For each of 10 indium-doped crystals, distance to the site's neighbours, density of states near the Fermi level and change in volume per atom are given. These were obtained with PBE, run in VASP.

| crystal | crystal structure | defect | mean distance to neighbours (Å) | DOS within 0.4 eV of the Fermi level (states/eV per atom) | change in volume (%) |
|---|---|---|---|---|---|
| CuAuSnBi | P3m1 | In-doped, cell of 36 atoms | 2.8848 | 0.4 | −0.10 |
| La2Mg17 | P6_3/mmc | In-doped, cell of 38 atoms | 3.2495 | 0.4 | −0.23 |
| Sr2CoH6 | Fm-3m | In-doped, cell of 36 atoms | 2.7718 | 0.2 | 1.73 |
| SiPb | wurtzite | In-doped, cell of 36 atoms | 2.6343 | 0.1 | −0.70 |
| Al3CuAg2 | P3m1 | In-doped, cell of 24 atoms | 2.9170 | 0.3 | 2.39 |
| Li4GaAu2Pb | R3m | In-doped, cell of 32 atoms | 3.0122 | 0.3 | −1.08 |
| Al4CuPt | Cmme | In-doped, cell of 36 atoms | 3.1069 | 0.4 | 1.33 |
| Zn5Cd | P-6m2 | In-doped, cell of 24 atoms | 2.9268 | 0.3 | 3.65 |
| AgSnSe2 | R-3m | In-doped, cell of 28 atoms | 2.8474 | 0.3 | −0.44 |
| CaIrSi3 | I4mm | In-doped, cell of 25 atoms | 2.7844 | 0.3 | 2.84 |

Where the density of states near the Fermi level is higher, the distance to the site's neighbours is usually larger as well. Against this trend, the distance to the site's neighbours of In-doped CuAuSnBi (2.8848 Å) is smaller than that of In-doped Li4GaAu2Pb (3.0122 Å), even though the density of states near the Fermi level of In-doped CuAuSnBi (0.4 states/eV per atom) is higher than that of In-doped Li4GaAu2Pb (0.3 states/eV per atom). The largest distance to the site's neighbours is found for In-doped La2Mg17 (3.2495 Å), the smallest for In-doped SiPb (2.6343 Å).